Listed here are the elastic constant C44, elastic constant C12, maximum zone-centre phonon frequency without LO shift and elastic constant C11 of 9 crystals that contain antimony, each value calculated with PET-OMat-S in UPET 0.3.1.

```
crystal       structure  C44 (GPa)  C12 (GPa)  max. phonon at Γ, no LO shift (cm⁻¹)  C11 (GPa)
CoAg2Sb         Heusler      21.67      91.11                                 122.8      53.67
HfTiSbP          P6_3mc     103.69      70.98                                 380.5     177.04
KSbSO2             P4mm      25.86      65.91                                 525.7     118.43
YMn2Sb2           P-3m1       2.37      34.94                                 197.5      82.50
Al4Ga4Sb5As3       P3m1      25.49      33.63                                 347.6      93.20
AlIn7Sb5As3        P3m1      17.14      31.56                                 319.2      68.19
In4Sb2AsP           R3m      17.97      29.44                                 284.2      72.19
AlGaIn2Sb4         P3m1      17.76      29.06                                 292.9      69.20
B2SbAs            P-4m2     109.00      24.38                                 657.9     238.41
```

As a rule, the maximum zone-centre phonon frequency without LO shift and the elastic constant C11 rise together in this table, though not in every case. One deviation concerns AlIn7Sb5As3 and YMn2Sb2: with 319.2 cm⁻¹ against 197.5 cm⁻¹, AlIn7Sb5As3 has the higher maximum zone-centre phonon frequency without LO shift, yet its elastic constant C11, 68.19 GPa, is lower than the 82.50 GPa of YMn2Sb2. No crystal here has a maximum zone-centre phonon frequency without LO shift above that of B2SbAs (657.9 cm⁻¹) or below that of CoAg2Sb (122.8 cm⁻¹).